# Calculated Young's modulus and elastic constant C33 of crystals that contain cobalt

The table below lists the Young's modulus and elastic constant C33 of 16 crystals that contain cobalt, all calculated with MACE-MPA-0 in MACE.

| crystal | Young's modulus (GPa) | C33 (GPa) |
|---|---|---|
| Mn3Ga2Co6Ge (P-3m1) | 233.50 | 370 |
| TiTa2NbCo8 (R3m) | 199.11 | 335 |
| AlInFe2Co4 (R-3m) | 213.78 | 326 |
| CoNi2Cu2 (R3m) | 199.31 | 322 |
| Co2NiCu2 (R3m) | 201.95 | 312 |
| TiCo4W (R-3m) | 221.20 | 288 |
| V2CoNiSi2 (P-4m2) | 188.12 | 267 |
| Co2AgMo (P4/mmm) | 187.07 | 266 |
| Ti2CoMo (P4/mmm) | 112.88 | 241 |
| Zr2MnCoSe2 (R3m) | 89.66 | 210 |
| Fe7Co3NiPd3 (P4mm) | 171.68 | 207 |
| Al2Co9Ge (P4/mmm) | 147.69 | 201 |
| Nb2Al3Co3 (P-4m2) | 121.82 | 194 |
| CoNiPt2Si2 (R3m) | 145.94 | 178 |
| Co2Cu3AuSn6 (P312) | 85.16 | 148 |
| Ba2MnCoO6 (P4/mmm) | 141.59 | 107 |

In terms of Young's modulus, Co2Cu3AuSn6 sits at the low end with 85.16 GPa and Mn3Ga2Co6Ge at the high end with 233.50 GPa. There is a rough trend that the Young's modulus is higher where the elastic constant C33 is higher. The trend breaks for TiTa2NbCo8 and TiCo4W. TiTa2NbCo8 has an elastic constant C33 of 335 GPa and TiCo4W one of 288 GPa, yet the Young's modulus is 199.11 GPa for TiTa2NbCo8 and 221.20 GPa for TiCo4W, so lower for TiTa2NbCo8. The same happens with Zr2MnCoSe2 and CoNiPt2Si2. Of the two, Zr2MnCoSe2 has the higher elastic constant C33 (210 GPa vs. 178 GPa), while its Young's modulus (89.66 GPa) is lower than that of CoNiPt2Si2 (145.94 GPa). Zr2MnCoSe2 and Fe7Co3NiPd3 have nearly the same elastic constant C33 (210 GPa and 207 GPa), but clearly different Young's moduli (89.66 GPa and 171.68 GPa).